The following table reports calculated density and band gap for 12 crystals that contain aluminium. The calculations were made with PW91, and VASP was used throughout.

```
crystal             density (g/cm³)  band gap (eV)
Al2AsP (R3m)                    3.0           1.42
Al2InBN4 (P-42m)                4.7           1.94
Al3In2Sb5 (R3m)                 4.7           0.34
LaAlO3 (P3m1)                   5.2           2.08
NbAlO4 (P2_1/c)                 5.3           1.67
Al3In2Bi5 (R3m)                 6.2           0.00
Al5CuWMo (P4/mmm)               6.7           0.00
AlRu (CsCl type)                7.8           0.00
Nb6AlIn (Pm-3)                  8.0           0.00
TiAl2Ru3 (P-3m1)                8.0           0.00
NbAl2Ru3 (P-3m1)                8.6           0.00
Ti3Al2W3C4 (P-3m1)              8.9           0.00
```

Of the crystals in the table, Ti3Al2W3C4 has the highest density, at 8.9 g/cm³, and Al2AsP the lowest, at 3.0 g/cm³. Crystals with a higher density tend, on the whole, to have a smaller band gap. The tendency does not hold for LaAlO3 and Al2AsP. With a density of 5.2 g/cm³, LaAlO3 lies above Al2AsP at 3.0 g/cm³, yet the band gap of LaAlO3 is larger, with 2.08 eV against 1.42 eV. Another departure concerns NbAlO4 and Al3In2Sb5. Although NbAlO4 possesses the higher density of the two, 5.3 g/cm³ as opposed to 4.7 g/cm³, its band gap of 1.67 eV is larger than that of Al3In2Sb5, which is 0.34 eV. Of the crystals listed, 3 contain ruthenium. Their mean density is 8.1 g/cm³, compared with 5.9 g/cm³ for the others.